## Calculated transverse speed of sound, elastic constant C44 and elastic constant C13 of crystals of space group R3m that contain sulfur

Below are 17 crystals of space group R3m that contain sulfur with their transverse speed of sound, elastic constant C44 and elastic constant C13. All values were calculated with PET-MAD-S 1.6 using UPET 0.3.1.

<table>
<tr><th>crystal</th><th>transverse speed of sound (km/s)</th><th>C44 (GPa)</th><th>C13 (GPa)</th></tr>
<tr><td>ZnAlAsS</td><td>3.11</td><td>33.91</td><td>35.9</td></tr>
<tr><td>Ge4SeS7</td><td>2.76</td><td>27.49</td><td>28.3</td></tr>
<tr><td>VWCS</td><td>2.75</td><td>90.92</td><td>151.7</td></tr>
<tr><td>CuGeAsS</td><td>2.63</td><td>29.03</td><td>33.6</td></tr>
<tr><td>CuAg3Ge4P4S4</td><td>2.53</td><td>28.92</td><td>46.2</td></tr>
<tr><td>Zn5Cd2S7</td><td>2.45</td><td>21.11</td><td>44.8</td></tr>
<tr><td>MgZn3HgS5</td><td>2.34</td><td>20.93</td><td>43.5</td></tr>
<tr><td>MgPbSeS</td><td>2.33</td><td>38.34</td><td>39.1</td></tr>
<tr><td>Re3MoTe4S4</td><td>1.99</td><td>28.69</td><td>41.5</td></tr>
<tr><td>MgHgS2</td><td>1.81</td><td>14.91</td><td>39.3</td></tr>
<tr><td>Sn4Te3SeS4</td><td>1.78</td><td>16.48</td><td>23.6</td></tr>
<tr><td>ZnHgTeS</td><td>1.72</td><td>15.47</td><td>30.7</td></tr>
<tr><td>Pt4Te3SeS4</td><td>1.63</td><td>17.04</td><td>28.8</td></tr>
<tr><td>Ge4Te3SeS4</td><td>1.56</td><td>13.70</td><td>18.5</td></tr>
<tr><td>Cd2Hg5S7</td><td>1.34</td><td>10.02</td><td>42.0</td></tr>
<tr><td>Rb2SI3Br3</td><td>1.31</td><td>6.24</td><td>6.6</td></tr>
<tr><td>Hg5SeS4</td><td>1.29</td><td>10.49</td><td>38.7</td></tr>
</table>

Transverse speed of sound ranges from 1.29 km/s for Hg5SeS4 to 3.11 km/s for ZnAlAsS. As a rule, a higher elastic constant C44 goes with a higher transverse speed of sound, though not in every case. MgPbSeS and Ge4SeS7 do not fit. The elastic constant C44 is higher for MgPbSeS (38.34 GPa against 27.49 GPa), while the transverse speed of sound of MgPbSeS is lower (2.33 km/s against 2.76 km/s). For the 5 crystals that contain mercury, the mean transverse speed of sound is 1.70 km/s, against 2.24 km/s for the others.

Calculations of this kind do not show whether all of these crystals can be made. Some exist only on paper.